What follows is a table of 13 crystals that contain vanadium. The bulk modulus and Young's modulus given for each were calculated in SevenNet 0.13.0 with SevenNet-0. Calculations of this kind do not show whether all of these crystals can be made, and some of them exist only on paper.

| crystal | structure | bulk modulus (GPa) | Young's modulus (GPa) |
|---|---|---|---|
| Zr2VCN2 | P-3m1 | 271 | 151 |
| VMo2N3 | P6_3/mmc | 355 | 376 |
| HfVW2N2 | P4mm | 297 | 251 |
| Li2NbVO6 | Amm2 | 61 | 47 |
| VW3Si7Ge | Imm2 | 200 | 169 |
| Na2V3MnO8 | R3 | 95 | 83 |
| K2TaVS6 | P4/mmm | 67 | 78 |
| V2C | Fd-3m | 212 | 200 |
| Nb3VO8 | Cmmm | 185 | 154 |
| VFeNi6 | Cmmm | 164 | 158 |
| ZrVSi4 | P2/c | 152 | 117 |
| Nb2VRu3Si3 | Amm2 | 214 | 123 |
| V6AlSn | Pm-3 | 144 | 124 |

Crystals with a higher Young's modulus tend to have a higher bulk modulus as well, though the rule is not without exceptions. VFeNi6 is an exception: its Young's modulus is higher than that of Nb2VRu3Si3 (158 GPa against 123 GPa), yet its bulk modulus is lower, 164 GPa against 214 GPa. The 3 crystals that contain nitrogen have a mean Young's modulus of 259 GPa, the others one of 125 GPa.